# A computational survey of mean nearest-neighbour distance and surface energy in films with (110) faces

Calculated values of the mean nearest-neighbour distance and surface energy are presented for 11 films with (110) faces. The calculations were carried out with Quantum ESPRESSO 7.5 at the PBE level.

| crystal | crystal structure | film | mean nearest-neighbour distance (Å) | surface energy (J/m²) |
|---|---|---|---|---|
| Hf5CN4(110) | I4/m | 5.1 Å | 2.15 | 2.03 |
| Cd2CuAuPb2(110) | F222 | 7.1 Å | 2.77 | 0.48 |
| NiPdSi(110) | half-Heusler | 5.9 Å | 2.35 | 1.22 |
| PbSe(110) | rock salt | 11.0 Å | 2.98 | 0.42 |
| HfN(110) | rock salt | 9.6 Å | 2.21 | 2.58 |
| MgRh(110) | CsCl type | 8.8 Å | 2.67 | 1.53 |
| CdO(110) | rock salt | 10.1 Å | 2.31 | 1.14 |
| AuSn4(110) | Ccce | 5.8 Å | 2.82 | 0.34 |
| ScN(110) | rock salt | 12.8 Å | 2.15 | 2.64 |
| LiMgHgPd(110) | F-43m | 9.2 Å | 2.77 | 0.83 |
| CaO(110) | rock salt | 5.1 Å | 2.34 | 1.62 |

On the whole, the data show an inverse tendency, with a lower surface energy mostly found alongside a larger mean nearest-neighbour distance. MgRh(110) and CdO(110) run counter to this tendency. The mean nearest-neighbour distance of MgRh(110) (2.67 Å) exceeds that of CdO(110) (2.31 Å), whereas the surface energy of MgRh(110) (1.53 J/m²) is higher than that of CdO(110) (1.14 J/m²).